Crystals of space group P4_2/mcm: volume per atom, formation energy and density

Calculations with r2SCAN in VASP 6.6.1 gave the volume per atom, formation energy and density of the 8 crystals of space group P4_2/mcm listed here.

```
crystal      volume per atom (Å³)  formation energy (eV/atom)  density (g/cm³)
LaAl2BiO6                  10.795                      -2.982              7.7
K2TiAg2Te4                 33.316                      -0.826              4.7
FeGePb                     19.011                       0.321              9.8
Sb2O3                      14.648                      -1.095              6.6
Bi2O3                      16.863                      -1.149              9.2
Y2O3                       15.953                      -3.578              4.7
Cs2TiAg2Te4                36.503                      -0.890              5.3
Sc2O3                      13.195                      -3.427              3.5
```

The calculated volume per atom was largest for Cs2TiAg2Te4 (36.503 Å³) and smallest for LaAl2BiO6 (10.795 Å³). Crystals with a larger volume per atom mostly had a higher formation energy as well. Y2O3 and LaAl2BiO6 did not follow this tendency. Y2O3 had the larger volume per atom of the two (15.953 Å³ against 10.795 Å³), but its formation energy of -3.578 eV/atom was lower than the -2.982 eV/atom of LaAl2BiO6. The mean volume per atom was 14.291 Å³ for the 5 crystals that contain oxygen, and 29.610 Å³ for the rest.